# Data set on films that contain magnesium: surface energy and band gap

The table below lists the surface energy and band gap of 10 films that contain magnesium, as calculated with PBE in Quantum ESPRESSO 7.5.

<table>
<tr><th>crystal</th><th>crystal structure</th><th>film</th><th>surface energy (J/m²)</th><th>band gap (eV)</th></tr>
<tr><td>MgCd(110)</td><td>Pmma</td><td>8.2 Å</td><td>0.5</td><td>0.00</td></tr>
<tr><td>Mg4CdAg5(110)</td><td>P4/mmm</td><td>4.8 Å</td><td>0.7</td><td>0.00</td></tr>
<tr><td>LaMgHg2(110)</td><td>Heusler</td><td>7.9 Å</td><td>0.7</td><td>0.00</td></tr>
<tr><td>MgSnPb4S6(110)</td><td>P2/m</td><td>3.6 Å</td><td>0.4</td><td>0.28</td></tr>
<tr><td>MgHg4S5(11-20)</td><td>R3m</td><td>6.3 Å</td><td>0.3</td><td>1.13</td></tr>
<tr><td>MgHfN2(110)</td><td>I-42d</td><td>3.4 Å</td><td>1.6</td><td>1.20</td></tr>
<tr><td>Mg3ZnO4(11-20)</td><td>P3m1</td><td>8.2 Å</td><td>1.2</td><td>2.29</td></tr>
<tr><td>MgZn4SeS4(11-20)</td><td>R3m</td><td>7.8 Å</td><td>0.3</td><td>2.55</td></tr>
<tr><td>MgZnF4(100)</td><td>Cmmm</td><td>6.7 Å</td><td>0.4</td><td>4.39</td></tr>
<tr><td>MgF2(001)</td><td>rutile</td><td>6.2 Å</td><td>0.9</td><td>6.18</td></tr>
</table>

Separating the 3 crystals that contain zinc from the others gives mean band gaps of 3.08 eV and 1.26 eV, respectively. For the crystals listed here, the surface energy and the band gap appear to be unrelated.